**Results for crystals of space group I-4m2: formation energy and density**

The formation energy and density of 9 crystals of space group I-4m2 were computed with UPET, using PET-OMat-S, and are shown in the following table. One column, the mean atomic mass, comes from the formula rather than from the calculations.

```
crystal    mean atomic mass (u)  formation energy (eV/atom)  density (g/cm³)
SiPb                        118                        0.57            7.963
PdSiGe                       69                        0.02            6.478
FeCoNi2                      58                       −0.03            8.749
ZrMnC                        53                       −0.15            6.292
La2H2C                       58                       −0.18            3.696
GaIn2AsP2                    73                       −0.26            4.740
LiCuAgS2                     48                       −0.28            4.862
In2SnSe4                     95                       −0.39            5.735
Al5As2P3                     38                       −0.56            2.865
```

Of the crystals in the table, FeCoNi2 has the highest density (8.749 g/cm³) and Al5As2P3 the lowest (2.865 g/cm³). In most cases, the crystals with a higher density are also those with a higher formation energy. The tendency does not hold for In2SnSe4 and La2H2C. With 5.735 g/cm³ against 3.696 g/cm³, In2SnSe4 has the higher density, but with −0.39 eV/atom against −0.18 eV/atom, its formation energy is lower.